## Crystals of space group I-4m2: elastic constant C13, isotopically pure lattice thermal conductivity at 300 K and elastic constant C12

Each row gives one of 12 crystals of space group I-4m2, with the elastic constant C13, isotopically pure lattice thermal conductivity at 300 K and elastic constant C12 calculated with PET-OMat-S in UPET.

```
crystal      C13 (GPa)  lattice thermal conductivity at 300 K, single isotopes (W/(m K))  C12 (GPa)
Ga2InN3          113.8                                                                85       43.4
AlGa2In2N5       116.7                                                                76       45.5
GaB2SbAs2         57.0                                                                51       26.9
Al2GaP3           57.2                                                                42       28.9
In3AsP2           41.2                                                                32       21.6
AlGa2In2P5        52.2                                                                31       27.4
AlIn2AsP2         47.2                                                                18       26.7
AlGa2In2As5       41.5                                                                15       22.0
MgZn2Se2S         45.1                                                                12       25.1
AlGa2In2Sb5       31.9                                                                10       17.6
GaIn2Sb3          29.0                                                                 8       15.5
ZnCd2Te2Se        33.3                                                                 6       19.8
```

Ga2InN3 has the highest isotopically pure lattice thermal conductivity at 300 K in the table (85 W/(m K)). The lowest belongs to ZnCd2Te2Se (6 W/(m K)). In most cases, a crystal with a higher isotopically pure lattice thermal conductivity at 300 K also has a higher elastic constant C13. One exception is In3AsP2. It has a higher isotopically pure lattice thermal conductivity at 300 K than AlIn2AsP2, 32 W/(m K) against 18 W/(m K), but a lower elastic constant C13, 41.2 GPa against 47.2 GPa.